For 12 crystals that contain hydrogen, I calculated the minimum direct gaps with LDA in VASP 6.6.1. The results are in the table below. The calculations used crystal structures that had previously been relaxed with r2SCAN. The column for mean atomic mass requires no calculation, since it follows from the formula.

| crystal | mean atomic mass (u) | minimum direct gap (eV) |
|---|---|---|
| SrGaSiH (P3m1) | 46.6 | 1.04 |
| ScGe3H3S6 (R3m) | 35.2 | 1.14 |
| ScGe3H3O6 (R3m) | 27.8 | 2.19 |
| TaNbH2O6 (R-3) | 37.2 | 2.55 |
| K2Na2H4SeS3 (Cm) | 25.3 | 2.56 |
| K3SiH7 (P4/mbm) | 13.9 | 2.68 |
| Rb3SiH7 (P4/mbm) | 26.5 | 2.69 |
| MgH2 (Pa-3) | 8.8 | 3.04 |
| MgH2 (Pnma) | 8.8 | 3.20 |
| MgH2 (Pbcn) | 8.8 | 3.45 |
| CaH2 (Pnma) | 14.0 | 3.45 |
| MgH2 (rutile) | 8.8 | 4.28 |

At 4.28 eV, the minimum direct gap of MgH2 (rutile) is the largest in the table. That of SrGaSiH, at 1.04 eV, is the smallest. There is a general tendency for the minimum direct gap to be smaller where the mean atomic mass is higher.

An exception can be seen in CaH2, whose mean atomic mass (14.0 u) is higher than that of MgH2 (Pa-3) (8.8 u), while its minimum direct gap (3.45 eV) is larger than that of MgH2 (Pa-3) (3.04 eV). Of the crystals in the table, 4 contain magnesium. Their mean minimum direct gap is 3.49 eV, while that of the others is 2.29 eV.